For 9 films that contain oxygen, band gap and electron affinity were calculated with PBEsol using VASP 6.6.1. The results are given below.

\begin{tabular}{lrrrr}
\hline
crystal & crystal structure & film & band gap (eV) & electron affinity (eV) \\
\hline
SiGeO4(010) & Pc & 14.2 Å & 2.9 & 5.136 \\
HfMoO5(100) & Pmn2\_1 & 7.7 Å & 2.1 & 4.992 \\
MgV2O6(010) & C2/m & 3.5 Å & 2.5 & 4.939 \\
MgSiO3(100) & C2/m & 12.3 Å & 4.5 & 3.235 \\
NbAlO4(001) & C2/m & 6.2 Å & 3.7 & 3.158 \\
SiO2(101) & rutile & 6.8 Å & 4.4 & 2.709 \\
LiMnPO4(100) & I-4 & 4.8 Å & 2.2 & 2.399 \\
Y3AlO6(010) & Cm & 6.9 Å & 3.1 & 1.772 \\
Gd2O3(11-20) & – & 7 Å, Gd at the surface & 2.3 & 1.722 \\
\hline
\end{tabular}

The largest electron affinity in the table belongs to SiGeO4(010) (5.136 eV), the smallest to Gd2O3(11-20) (1.722 eV). Sorting the entries by band gap does not produce any clear trend in electron affinity.